### Fermi velocity and lattice parameter c of crystals of the NiAs type, calculated values

The table below lists the Fermi velocity and lattice parameter c of 9 crystals of the NiAs type. I calculated all values with LAK in VASP 6.6.1.

```
crystal,mean Fermi velocity (×10⁵ m/s),c (Å)
CuSn,11.5,5.120
SiSn,10.6,6.820
GaAs,7.2,6.291
MoN,6.8,5.731
NiSb,6.5,5.242
NiB,4.3,3.390
CrTe,4.0,6.521
MoC,3.6,5.724
CoSn,3.5,5.286
```

In this table CuSn has the highest Fermi velocity, 11.5 ×10⁵ m/s, and CoSn the lowest, 3.5 ×10⁵ m/s. I looked for a connection between the lattice parameter c and the Fermi velocity but see none that is clear. Split into two groups, the table gives a mean Fermi velocity of 8.5 ×10⁵ m/s for the 3 crystals that contain tin and 5.4 ×10⁵ m/s for all others.